Effective hole mass and band gap of single layers

Calculations with PBE in GPAW gave effective hole mass and band gap for 13 single layers. The results are listed below. These calculations start from structures relaxed with another method, PBEsol.

```
crystal,hole mass (mₑ),band gap (eV)
PbSO3,5.03,3.7
AlInSe2,2.87,2.0
Mo2Se3S,0.65,1.6
Mo3Se2S4,0.63,1.7
GaIn2Sb3S9,0.53,1.1
HgSbS3,0.46,1.3
W2Se3S,0.45,1.7
Hf2SnS5O,0.34,1.1
As2Te3,0.32,0.8
Hg2Sb2Se5S,0.25,0.7
In2Bi2Te5Se,0.24,0.6
Ga3P3H2,0.23,1.4
Ga3As3H2,0.14,0.8
```

The effective hole mass is largest for PbSO3 (5.03 mₑ) and smallest for Ga3As3H2 (0.14 mₑ). Where the effective hole mass is larger, the band gap is mostly larger too. Compare As2Te3 and Ga3P3H2. For As2Te3, the effective hole mass is 0.32 mₑ, for Ga3P3H2 it is 0.23 mₑ. So the effective hole mass of As2Te3 is larger. But the band gap of As2Te3, 0.8 eV, is smaller than that of Ga3P3H2, 1.4 eV.